This brief covers 10 crystals of space group Cm. Their formation energy and density, as listed in the table, were calculated with PBE in CP2K.

| crystal | formation energy (eV/atom) | density (g/cm³) |
|---|---|---|
| Si4Ge2SnC | 0.2996 | 4.01 |
| Al2GaSb3As4P2 | -0.1300 | 4.71 |
| AlIn4Sb2P3 | -0.2108 | 4.72 |
| Sn7C | 0.4532 | 5.61 |
| GaIn5N6 | 0.0116 | 6.49 |
| TaNbW2S7O | -0.8618 | 6.56 |
| TaNb2P3 | -1.0187 | 7.97 |
| Zr2Hf4CS5 | -1.3594 | 8.76 |
| Ir3Te5Se | -0.1918 | 9.79 |
| TaNbBi2 | 0.4735 | 12.12 |

For these crystals, density and formation energy vary largely independently of one another.

It is known that PBE typically yields slightly larger volumes than measurement, which leads to densities that are slightly underestimated. These results do not indicate whether each crystal can actually be prepared. Some of the crystals exist only in calculations.